Table of elastic constant C11, longitudinal speed of sound and bulk modulus for crystals of space group P-43m

For 8 crystals of space group P-43m we computed the elastic constant C11, longitudinal speed of sound and bulk modulus at the PET-OMat-S level in UPET. The results are given in the following table.

```
crystal	C11 (GPa)	longitudinal speed of sound (km/s)	bulk modulus (GPa)
Li3NbS4	30.4	3.33	11
Mg3Cu3Bi4	45.5	2.61	43
Si3Sn5	75.4	4.30	46
Mg3Cu3P4	107.3	5.46	75
Sc3GaN4	186.8	7.38	144
Mg4VN4	238.6	8.65	126
Ta3SiC4	251.1	5.32	199
Mo3SiC4	263.0	6.72	217
```

For the longitudinal speed of sound, the range runs from 2.61 km/s for Mg3Cu3Bi4 up to 8.65 km/s for Mg4VN4. As a rule of thumb for this table, the higher the longitudinal speed of sound, the higher the elastic constant C11, although the trend is not strict. The trend does not hold for Sc3GaN4 and Ta3SiC4. The longitudinal speed of sound is 7.38 km/s for Sc3GaN4 and 5.32 km/s for Ta3SiC4, while the elastic constant C11 is 186.8 GPa for Sc3GaN4, which is lower than the 251.1 GPa of Ta3SiC4. Likewise, Mg4VN4 has a higher longitudinal speed of sound than Mo3SiC4 (8.65 km/s vs. 6.72 km/s) but an elastic constant C11 that is lower (238.6 GPa vs. 263.0 GPa).